Results for crystals that contain germanium: effective electron mass and effective hole mass

Using CP2K at the PBE level, we calculated the effective electron mass and effective hole mass of 7 crystals that contain germanium. The table summarizes the results. All structures had been relaxed with PBEsol prior to these calculations.

```
crystal    structure  electron mass (mₑ)  hole mass (mₑ)
Si3Ge7           R3m                0.04            0.07
Mg2GeSnN4         Pc                0.21            0.53
CaGeSe3          R3c                0.59            0.54
MgGeN2        Pna2_1                0.25            0.57
Si7GeC8          R3m                0.45            0.67
Mg2GeSnO6         R3                0.32            1.99
Si3GeO8           C2                0.66            2.24
```

Si3GeO8 has the largest effective electron mass in the table at 0.66 mₑ, while Si3Ge7 has the smallest at 0.04 mₑ. Crystals with a larger effective electron mass tend to have a larger effective hole mass as well. The trend does not hold for CaGeSe3 and Mg2GeSnO6. Although the effective electron mass of CaGeSe3 is larger (0.59 mₑ versus 0.32 mₑ), its effective hole mass, 0.54 mₑ, is smaller than that of Mg2GeSnO6, 1.99 mₑ.